## A table of oxygen-doped crystals with their maximum gap near the Fermi level and distance to the site's neighbours

Calculations with PBE in VASP give the maximum gap near the Fermi level and distance to the site's neighbours for the 18 oxygen-doped crystals in the table below.

\begin{tabular}{lrrrr}
\hline
crystal & crystal structure & defect & max. gap near the Fermi level (eV) & mean distance to neighbours (Å) \\
\hline
YN & rock salt & O-doped, cell of 32 atoms & 0.25 & 2.485 \\
Ca3BN3 & P4/mmm & O-doped, cell of 28 atoms & 0.25 & 1.334 \\
GaP & wurtzite & O-doped, cell of 36 atoms & 0.27 & 2.167 \\
Y3Sc2Al2N7 & R3m & O-doped, cell of 42 atoms & 0.29 & 2.322 \\
InAlN2 & P3m1 & O-doped, cell of 36 atoms & 0.31 & 2.195 \\
YSc2Al2N5 & R3m & O-doped, cell of 40 atoms & 0.41 & 2.251 \\
Al3As2N & I-4m2 & O-doped, cell of 30 atoms & 0.49 & 2.212 \\
ScAlN2 & R-3m & O-doped, cell of 28 atoms & 0.94 & 2.211 \\
AlP & wurtzite & O-doped, cell of 36 atoms & 0.94 & 2.097 \\
TiHgN2 & P3m1 & O-doped, cell of 36 atoms & 0.95 & 2.239 \\
Ge3N4 & I-43d & O-doped, cell of 28 atoms & 1.07 & 1.955 \\
GaN & zinc blende & O-doped, cell of 32 atoms & 1.30 & 2.058 \\
ScGaN2 & R-3m & O-doped, cell of 28 atoms & 1.61 & 2.273 \\
AlGa2N3 & P3m1 & O-doped, cell of 36 atoms & 1.71 & 2.003 \\
Si5GeN8 & I-4 & O-doped, cell of 28 atoms & 1.89 & 1.890 \\
Ge2SiN4 & P2\_1/m & O-doped, cell of 28 atoms & 2.11 & 1.908 \\
Ca3PbF8 & Pm-3m & O-doped, cell of 24 atoms & 4.10 & 2.659 \\
Li4Br3Cl & Pm-3m & O-doped, cell of 32 atoms & 5.11 & 1.973 \\
\hline
\end{tabular}

For these crystals, the distance to the site's neighbours does not rise or fall in any regular way with the maximum gap near the Fermi level. The distance to the site's neighbours is largest for O-doped Ca3PbF8, at 2.659 Å, and smallest for O-doped Ca3BN3, at 1.334 Å. Splitting the table in two, we find a mean distance to the site's neighbours of 2.353 Å for the 3 crystals that contain yttrium and of 2.078 Å for the rest.